## Computed mean nearest-neighbour distance and density of crystals of three elements

The following mean nearest-neighbour distance and density of 8 crystals of three elements were calculated with MACE 0.3.16 at the MACE-MPA-0 level. Unlike the other columns, the mean atomic mass follows directly from the formula.

```
crystal         mean atomic mass (u)  mean nearest-neighbour distance (Å)  density (g/cm³)
CaMg5Se6 (Cm)                     53                               2.6109            3.099
Sn2SeO3 (R-3m)                    61                               2.2361            5.719
Si2SnN4 (Pm)                      33                               1.7797            4.409
TiNbRe2 (C2/m)                   128                               2.6923           13.548
Si4SnC3 (P3m1)                    33                               1.9791            4.147
AgGaS2 (R3m)                      60                               2.4640            5.122
FeCoNi2 (P4mm)                    58                               2.4783            8.594
WGeO5 (Amm2)                      48                               1.8902            6.088
```

- The mean nearest-neighbour distance of TiNbRe2, 2.6923 Å, is the largest mean nearest-neighbour distance listed, while that of Si2SnN4, 1.7797 Å, is the smallest mean nearest-neighbour distance.
- Crystals with a larger mean nearest-neighbour distance mostly have a higher mean atomic mass as well, though not without exception.
- Compare CaMg5Se6 with Sn2SeO3: the mean nearest-neighbour distance is 2.6109 Å against 2.2361 Å, while the mean atomic mass is 53 u against 61 u, so the mean atomic mass of CaMg5Se6 is lower despite its larger mean nearest-neighbour distance.